Surface energy, minimum direct gap and ionisation energy of films with (010) faces that contain arsenic

This entry recorded the surface energy, minimum direct gap and ionisation energy of 14 films with (010) faces that contain arsenic. All values were calculated at the PBE level with GPAW.

| crystal | crystal structure | film | surface energy (J/m²) | minimum direct gap (eV) | ionisation energy (eV) |
|---|---|---|---|---|---|
| Ga3AlAs4(010) | Cm | 8.1 Å | 0.51 | 1.543 | 5.3 |
| Al2GaAs2P(010) | Cm | 8.0 Å | 0.75 | 1.460 | 5.3 |
| ZnSnAsP(010) | Cc | 12.3 Å | 0.59 | 0.719 | 5.0 |
| Al2In3As4P(010) | Cm | 4.2 Å | 0.45 | 1.843 | 5.4 |
| GaIn2SbAs2(010) | Imm2 | 6.5 Å | 0.49 | 0.650 | 4.5 |
| Ga2In3As5(010) | Cm | 4.2 Å | 0.38 | 1.672 | 5.2 |
| AlGa2As2P(010) | Imm2 | 6.0 Å | 0.74 | 0.745 | 5.1 |
| AlGa4As5(010) | Cm | 4.1 Å | 0.47 | 1.778 | 5.3 |
| AlIn2As3(010) | Cc | 19.2 Å | 0.57 | 0.678 | 5.0 |
| ZnAs(010) | Pbca | 11.0 Å | 0.46 | 0.994 | 4.7 |
| Ba3Cd2As4(010) | C2/m | 4.7 Å | 0.57 | 0.373 | 2.8 |
| AlGa3InAs5(010) | Cm | 4.1 Å | 0.45 | 1.689 | 5.3 |
| B2AsN(010) | C2/m | 5.2 Å | 0.71 | 0.525 | 5.2 |
| GaInAs2(010) | Cm | 6.3 Å | 0.52 | 0.748 | 5.0 |

Al2In3As4P(010) showed the largest minimum direct gap in the table (1.843 eV), while the smallest minimum direct gap, 0.373 eV, was found for Ba3Cd2As4(010). A higher ionisation energy mostly went together with a larger minimum direct gap. An exception was B2AsN(010): its ionisation energy of 5.2 eV was higher than the 4.7 eV of ZnAs(010), yet its minimum direct gap, 0.525 eV, was smaller than that of ZnAs(010), 0.994 eV. Taken separately, the 7 crystals that contain aluminium averaged 1.391 eV in minimum direct gap, while the others averaged 0.812 eV. For Al2GaAs2P(010) the ionisation energy came to 5.3 eV and for B2AsN(010) to 5.2 eV, almost the same, yet the minimum direct gap was 1.460 eV for Al2GaAs2P(010) and 0.525 eV for B2AsN(010).